# Exercise: comparing net spin moment per atom outside the frozen 4f shells, volume per atom and formation energy across crystals of space group Pm

Let us work through a set of 9 crystals of space group Pm. Their net spin moment per atom outside the frozen 4f shells, volume per atom and formation energy were calculated with VASP 6.6.1 at the PBE level and are listed below. Note the difference in kind here: the mean atomic mass comes from the formula alone, not from the calculations.

```
crystal       net moment per atom, without frozen 4f (μB)  mean atomic mass (u)  volume per atom (Å³)  formation energy (eV/atom)
Nd6Ni2Si3                                            0.00                 97.01                 24.50                      -0.486
Ho9Er3Mn2Bi4                                         0.01                162.89                 28.02                      -0.401
Ho3Er9Mn2Bi4                                         0.01                163.66                 27.83                      -0.399
Ho18Co5Sn4                                           0.00                138.45                 25.44                      -0.353
Tb3Sc2Mn9Si7                                         0.29                 59.89                 15.70                      -0.437
Ho7Cr4Sn13                                           0.21                121.07                 24.68                      -0.297
HoSc3V4Si4                                           0.04                 51.33                 17.16                      -0.547
Nd9Tm3Fe2Bi4                                         0.05                152.92                 29.78                      -0.361
Pr2Al2NiCu                                           0.00                 76.34                 20.47                      -0.431
```

The net spin moment per atom outside the frozen 4f shells and the mean atomic mass do not seem to follow each other here in any clear way.